Listed here are 7 crystals of space group P-31m together with their formation energy, refractive index at 589 nm and refractive index at 193 nm. The values come from r2SCAN calculations run in VASP.

| crystal | formation energy (eV/atom) | refractive index at 589 nm | refractive index at 193 nm |
|---|---|---|---|
| W2Si | 0.584 | 4.48 | 1.6 |
| Mo2Si | 0.283 | 4.85 | 1.2 |
| SrBi2O6 | -1.522 | 2.34 | 2.1 |
| MgW2O6 | -2.281 | 1.62 | 1.6 |
| CaW2O6 | -2.412 | 1.72 | 1.7 |
| SrW2O6 | -2.418 | 1.64 | 1.6 |
| BaW2O6 | -2.426 | 1.59 | 1.7 |

Among these crystals, W2Si has the highest formation energy (0.584 eV/atom) and BaW2O6 the lowest (-2.426 eV/atom). As a rule, the refractive index at 589 nm is higher where the formation energy is higher, though the trend is not strict. For W2Si and Mo2Si, the relation is reversed. The formation energy of W2Si is higher (0.584 eV/atom against 0.283 eV/atom), but its refractive index at 589 nm is lower (4.48 against 4.85). The formation energy drops steadily as one element is replaced by the next heavier member of its group (MgW2O6 -2.281 eV/atom, CaW2O6 -2.412 eV/atom, SrW2O6 -2.418 eV/atom, BaW2O6 -2.426 eV/atom).